Computed band gap, ionisation energy and electron affinity of selected films with (11-20) faces that contain sulfur

For 14 films with (11-20) faces that contain sulfur, the band gap, ionisation energy and electron affinity were calculated with Quantum ESPRESSO 7.5 at the PBEsol level. The results are given in the table.

| crystal | crystal structure | film | band gap (eV) | ionisation energy (eV) | electron affinity (eV) |
|---|---|---|---|---|---|
| SnPbTeS(11-20) | R3m | 4.3 Å | 1.2 | 4.68 | 3.49 |
| NaBiS2(11-20) | R-3m | 4.0 Å | 2.3 | 4.88 | 2.59 |
| CdPbSeS(11-20) | R3m | 8.0 Å | 1.5 | 4.97 | 3.43 |
| LiScS2(11-20) | P-6m2 | 17.4 Å | 1.2 | 5.03 | 3.84 |
| CdPbS2(11-20) | R-3m | 4.0 Å | 2.0 | 5.14 | 3.18 |
| Zn2TeS(11-20) | R3m | 6.1 Å | 1.7 | 5.51 | 3.79 |
| Hg2SeS(11-20) | P3m1 | 8.5 Å | 0.8 | 5.55 | 4.73 |
| Zn3Te2S(11-20) | P3m1 | 4.1 Å | 2.6 | 5.60 | 3.03 |
| CdHgSeS(11-20) | R3m | 8.5 Å | 1.0 | 5.61 | 4.64 |
| ZnCd3Se2S2(11-20) | R3m | 8.2 Å | 1.6 | 5.87 | 4.26 |
| Zn3BeSeS3(11-20) | R3m | 7.5 Å | 2.6 | 6.02 | 3.41 |
| MgCdTeS(11-20) | P3m1 | 4.3 Å | 2.6 | 6.10 | 3.45 |
| CdS(11-20) | – | 8 Å, S at the surface | 1.8 | 6.11 | 4.27 |
| MgZn3CdS5(11-20) | R3m | 7.8 Å | 2.4 | 6.15 | 3.76 |

A tendency is observed for the band gap to be smaller where the electron affinity is larger. A departure from this tendency is seen for CdS(11-20) and SnPbTeS(11-20). Although the electron affinity of CdS(11-20) (4.27 eV) is larger than that of SnPbTeS(11-20) (3.49 eV), its band gap is larger, at 1.8 eV against 1.2 eV. Although CdPbSeS(11-20) and Zn3BeSeS3(11-20) have almost equal electron affinities (3.43 eV and 3.41 eV), a clear difference in the band gap is found, with 1.5 eV against 2.6 eV.